Computed maximum atomic spin moment and maximum gap near the Fermi level of point defects in crystals that contain magnesium

The table holds calculated maximum atomic spin moment and maximum gap near the Fermi level. It covers 8 point defects in crystals that contain magnesium. The method is AM05, and the program is VASP 6.6.1. Before these calculations, all structures had been relaxed with r2SCAN.

```
crystal	crystal structure	defect	max. spin moment of an atom (μB)	max. gap near the Fermi level (eV)
Mg2AlAgTe4	I-42m	Sb-doped, cell of 40 atoms	0.203	1.284
MgSe	wurtzite	Sb-doped, cell of 48 atoms	0.256	1.530
MgBe3O4	I-42m	Ga-doped, cell of 64 atoms	0.251	4.716
MgZnO2	Pmc2_1	Ag-doped, cell of 32 atoms	0.306	1.416
Mg2SiO4	P-3m1	In-doped, cell of 42 atoms	0.155	4.201
MgSb2O6	P4_2/mnm	N-doped, cell of 36 atoms	0.571	0.759
Mg2Zn5O7	R3m	Cu-doped, cell of 42 atoms	0.546	0.375
MgCN2	R-3m	Ag-doped, cell of 64 atoms	0.256	3.217
```

The maximum gap near the Fermi level ranges from 0.375 eV for Cu-doped Mg2Zn5O7 to 4.716 eV for Ga-doped MgBe3O4. The maximum gaps near the Fermi level mostly run against the maximum atomic spin moments. A crystal with a larger maximum atomic spin moment usually has a smaller maximum gap near the Fermi level. Ag-doped MgCN2 and Sb-doped Mg2AlAgTe4 run against this tendency. The maximum atomic spin moment of Ag-doped MgCN2 is larger, at 0.256 μB against 0.203 μB. Yet its maximum gap near the Fermi level is larger, at 3.217 eV against 1.284 eV. Sb-doped MgSe and Ga-doped MgBe3O4 have nearly the same maximum atomic spin moment, 0.256 μB and 0.251 μB. Their maximum gaps near the Fermi level differ clearly, at 1.530 eV and 4.716 eV.